# Values of density, formation energy and mean nearest-neighbour distance obtained for crystals of space group Fm-3m that contain carbon

This section records the density, formation energy and mean nearest-neighbour distance calculated for 11 crystals of space group Fm-3m that contain carbon. All values came from r2SCAN calculations carried out in the unnamed plane-wave code.

| crystal | density (g/cm³) | formation energy (eV/atom) | mean nearest-neighbour distance (Å) |
|---|---|---|---|
| In2Ni6C | 9.3 | -0.12 | 2.066 |
| In2Co6CN | 9.0 | 0.01 | 2.073 |
| AlFe6SnC2 | 7.4 | 0.10 | 2.080 |
| ThC12 | 6.4 | 1.90 | 1.576 |
| Zr6AlSnC2 | 6.4 | -0.65 | 2.457 |
| Ti6AlSnC2 | 5.1 | -0.69 | 2.273 |
| Y6Al2C | 4.4 | -0.42 | 2.618 |
| Y2Sc6CN | 3.8 | -0.37 | 2.512 |
| Sc6Cr2CN | 3.6 | -0.55 | 2.439 |
| Sc6Al2CN | 3.3 | -0.99 | 2.405 |
| Mg2Sc6C | 2.8 | -0.27 | 2.478 |

Crystals with a larger mean nearest-neighbour distance tended to have a lower density. One exception was Y6Al2C, whose mean nearest-neighbour distance of 2.618 Å was larger than the 2.405 Å of Sc6Al2CN, while its density, 4.4 g/cm³, was higher than that of Sc6Al2CN, 3.3 g/cm³. The density of Zr6AlSnC2 was 6.4 g/cm³ and that of Mg2Sc6C was 2.8 g/cm³, a clear difference, while their mean nearest-neighbour distance was nearly equal at 2.457 Å and 2.478 Å.